Listed here are 7 arsenic-doped crystals together with their substitution energy, distance to the site's neighbours and change in volume per atom, which were computed with PET-MAD-S 1.6 using UPET.

```
crystal    crystal structure                                                                 defect  substitution energy (eV)  mean distance to neighbours (Å)  change in volume (%)
AuSn                    Cmcm  As-doped, −1.5% biaxial strain in the (11-20) plane, cell of 32 atoms                     0.583                            2.807                -0.640
Pd2Si                  P-62m                                             As-doped, cell of 27 atoms                     0.778                            2.643                 1.098
InN              zinc blende                                             As-doped, cell of 32 atoms                     0.863                            2.490                 3.888
Ti3Sb                  Pm-3n                                             As-doped, cell of 32 atoms                    -0.421                            2.825                -1.382
InSb             zinc blende                                             As-doped, cell of 32 atoms                    -0.151                            2.683                -1.279
Na2Ge2Se5               Cmcm                                             As-doped, cell of 36 atoms                     2.240                            2.320                -0.244
Ge                  P6_3/mmc                                             As-doped, cell of 32 atoms                     0.414                            2.521                 0.644
```

The substitution energy and the distance to the site's neighbours tend to move in opposite directions: where the substitution energy is higher, the distance to the site's neighbours is mostly smaller. This is not without exceptions. As-doped AuSn, whose substitution energy of 0.583 eV is higher than that of As-doped InSb (-0.151 eV), has a distance to the site's neighbours of 2.807 Å, which is larger than the 2.683 Å of As-doped InSb. Of all the crystals in the table, As-doped Na2Ge2Se5 shows the highest substitution energy (2.240 eV) and As-doped Ti3Sb the lowest (-0.421 eV).